**Comparison of point defects in crystals that contain molybdenum by change in volume per atom and distance to the site's neighbours**

We calculated the change in volume per atom and distance to the site's neighbours for 12 point defects in crystals that contain molybdenum using PET-OMAD-S in UPET, and the results are gathered in the table.

\begin{tabular}{lrrrr}
\hline
crystal & crystal structure & defect & change in volume (\%) & mean distance to neighbours (Å) \\
\hline
WMoO6 & P4mm & 8.33\% H & -1.36 & 1.81 \\
Ti3Ga4Mo3 & Amm2 & 12.5\% Si & -0.75 & 2.56 \\
WMo2Si6 & C222 & Re-doped, cell of 36 atoms & -0.30 & 2.61 \\
TaNb2MoAs8 & Cm & 4.17\% Al & -0.02 & 2.80 \\
TiMoN2 & P-6 & W-doped, cell of 36 atoms & 0.04 & 2.10 \\
TaMoN2 & P3m1 & O-doped, cell of 32 atoms & 0.50 & 2.25 \\
AlMo3 & Pm-3n & Hg-doped, cell of 32 atoms & 0.96 & 2.80 \\
WMoSi3Ge & P4mm & 8.33\% In, +0.75\% biaxial strain in the (001) plane & 1.33 & 2.71 \\
WMo3 & Immm & 16.7\% Ta & 1.58 & 2.74 \\
MoSiC2 & P3m1 & 25\% Ga & 2.57 & 1.98 \\
MoN & P6\_3mc & S-doped, cell of 32 atoms & 2.79 & 2.34 \\
WMo3N4 & P-6m2 & 25\% S & 10.15 & 2.48 \\
\hline
\end{tabular}

There is no clear trend linking the change in volume per atom to the distance to the site's neighbours in this set.